Calculated values for point defects in crystals that contain niobium: distance to the site's neighbours, density of states near the Fermi level and substitution energy

Each of the 16 point defects in crystals that contain niobium in the table has been treated with PBEsol in the unnamed plane-wave code, and the distance to the site's neighbours, density of states near the Fermi level and substitution energy given there are the results of these calculations.

```
crystal     crystal structure                      defect  mean distance to neighbours (Å)  DOS within 0.4 eV of the Fermi level (states/eV per atom)  substitution energy (eV)
Ta2NbN3                 P-62c  Zr-doped, cell of 36 atoms                             2.21                                                        0.1                      −1.2
NbAl3                  I4/mmm  Sn-doped, cell of 36 atoms                             2.87                                                        0.2                       1.2
TaNbN2                  P-6m2   C-doped, cell of 48 atoms                             2.19                                                        0.2                       1.2
Nb2Ni                  I4/mcm  Zr-doped, cell of 24 atoms                             3.00                                                        1.1                      −0.1
NbVIr2O8                 Pmmm   F-doped, cell of 24 atoms                             2.13                                                        0.4                       0.3
Nb3Sn                   Pm-3n  Hf-doped, cell of 32 atoms                             3.08                                                        1.2                       0.0
NbB                      Cmcm  Al-doped, cell of 28 atoms                             2.10                                                        0.3                       2.8
Zr3Hf2NbN6               P3m1   V-doped, cell of 48 atoms                             2.18                                                        0.3                       1.0
Ta3NbC4                  Cmmm  Pb-doped, cell of 32 atoms                             2.32                                                        0.3                       8.0
Nb3Au2                 I4/mmm  Ti-doped, cell of 25 atoms                             3.01                                                        0.7                       0.1
Ba2TiNbO6              P4/mmm   F-doped, cell of 30 atoms                             2.20                                                        0.2                      −0.2
Nb3Sb                   Pm-3n  As-doped, cell of 32 atoms                             2.87                                                        0.7                      −0.2
Zr3Nb2Ga3            P6_3/mcm  Sn-doped, cell of 32 atoms                             2.93                                                        0.6                       0.0
NbIr                   P4/mmm  Ta-doped, cell of 32 atoms                             2.81                                                        0.8                      −0.1
Nb4As3P                    Cm   C-doped, cell of 48 atoms                             2.39                                                        0.3                       2.8
HfTaNb4N6                Amm2   O-doped, cell of 24 atoms                             2.25                                                        0.3                      −0.8
```

Within this set, Pb-doped Ta3NbC4 shows the highest substitution energy and Zr-doped Ta2NbN3 the lowest. No clear relation between distance to the site's neighbours and substitution energy emerges from this table.